Computed maximum shift of a host atom and outward shift of the neighbours of selected point defects in crystals that contain iron

For each of 10 point defects in crystals that contain iron, the table lists the maximum shift of a host atom and outward shift of the neighbours. These are computed values, obtained with MEAM as implemented in LAMMPS 22 Jul 2025.

```json
[
  {"crystal": "Fe3Co2", "crystal structure": "I4/mmm", "defect": "Fe vacancy (next to 4 Co and 4 Fe), cell of 24 atoms", "max. shift of a host atom (Å)": 0.17, "mean outward shift of neighbours (Å)": -0.15},
  {"crystal": "Fe6Co5Ni", "crystal structure": "Pmmm", "defect": "Co vacancy (site 2 of 3), cell of 23 atoms", "max. shift of a host atom (Å)": 0.14, "mean outward shift of neighbours (Å)": -0.14},
  {"crystal": "FePd3", "crystal structure": "Cu3Au type", "defect": "Fe vacancy, cell of 31 atoms", "max. shift of a host atom (Å)": 0.03, "mean outward shift of neighbours (Å)": -0.03},
  {"crystal": "MnFeCo3Ni3", "crystal structure": "R-3m", "defect": "Co-on-Fe antisite, cell of 32 atoms", "max. shift of a host atom (Å)": 0.01, "mean outward shift of neighbours (Å)": -0.01},
  {"crystal": "FeNi3", "crystal structure": "Cu3Au type", "defect": "Ni vacancy, cell of 31 atoms", "max. shift of a host atom (Å)": 0.08, "mean outward shift of neighbours (Å)": -0.01},
  {"crystal": "Fe3Pt", "crystal structure": "Cu3Au type", "defect": "Pt vacancy, cell of 31 atoms", "max. shift of a host atom (Å)": 0.00, "mean outward shift of neighbours (Å)": 0.00},
  {"crystal": "FePd", "crystal structure": "NiAs type", "defect": "Fe vacancy, cell of 35 atoms", "max. shift of a host atom (Å)": 0.02, "mean outward shift of neighbours (Å)": 0.00},
  {"crystal": "FeCo2Ni", "crystal structure": "P3m1", "defect": "Ni vacancy, cell of 35 atoms", "max. shift of a host atom (Å)": 0.02, "mean outward shift of neighbours (Å)": 0.00},
  {"crystal": "MnFeNi6", "crystal structure": "Fm-3m", "defect": "Fe-on-Mn antisite, cell of 32 atoms", "max. shift of a host atom (Å)": 0.01, "mean outward shift of neighbours (Å)": 0.01},
  {"crystal": "FeCo", "crystal structure": "R-3m", "defect": "Fe-on-Co antisite, cell of 32 atoms", "max. shift of a host atom (Å)": 0.01, "mean outward shift of neighbours (Å)": 0.01}
]
```

There is a tendency for the maximum shift of a host atom to be smaller when the outward shift of the neighbours is larger. One exception is the Fe vacancy in FePd. Its outward shift of the neighbours is larger than that of the Co-on-Fe antisite in MnFeCo3Ni3 (0.00 Å against -0.01 Å), and still its maximum shift of a host atom, at 0.02 Å, is larger than that of the Co-on-Fe antisite in MnFeCo3Ni3, at 0.01 Å. The Fe-on-Mn antisite in MnFeNi6 and the Pt vacancy in Fe3Pt form a further exception. Of the two, the Fe-on-Mn antisite in MnFeNi6 has the larger outward shift of the neighbours, 0.01 Å versus 0.00 Å for the Pt vacancy in Fe3Pt. Its maximum shift of a host atom, however, is larger: 0.01 Å for the Fe-on-Mn antisite in MnFeNi6 and 0.00 Å for the Pt vacancy in Fe3Pt.